**Values of band gaps in crystals that contain selenium**

For 11 crystals that contain selenium I have put together the band gaps below. None of these numbers are measured. They come from GLLB-SC calculations run in GPAW. The crystal structures themselves had been relaxed beforehand with a different method, PBEsol. The mean atomic mass is not a result of the calculations. It follows directly from the formula.

```
crystal	structure	band gap (eV)	mean atomic mass (u)
Sb4Te3Se3	C2	0.4	110.7
Cd6HgPbSe8	Pm	0.9	107.1
Zn2TeSe	P2	1.0	84.3
Hg2Pb2SeS3	P3m1	1.0	123.8
MgCd2HgSe2S2	Pm	1.8	84.0
Zn5CdSe6	P3m1	1.9	76.1
Cd2SeS	Cm	1.9	84.0
Ga2Se3	Cc	2.1	75.3
GeSnSe4	I-4	2.3	84.5
MgZnSe2	P-4m2	3.3	61.9
Be4SeS3	P-43m	4.3	26.4
```

On the whole, the mean atomic mass goes down as the band gap goes up: where the band gap is larger, the mean atomic mass is mostly lower. Compare GeSnSe4 with MgCd2HgSe2S2: the band gap is 2.3 eV for GeSnSe4 and 1.8 eV for MgCd2HgSe2S2, so GeSnSe4 has the larger band gap. Even so, its mean atomic mass of 84.5 u is higher than the 84.0 u of MgCd2HgSe2S2. Be4SeS3 has the largest band gap in the table, at 4.3 eV. The smallest band gap belongs to Sb4Te3Se3, at 0.4 eV.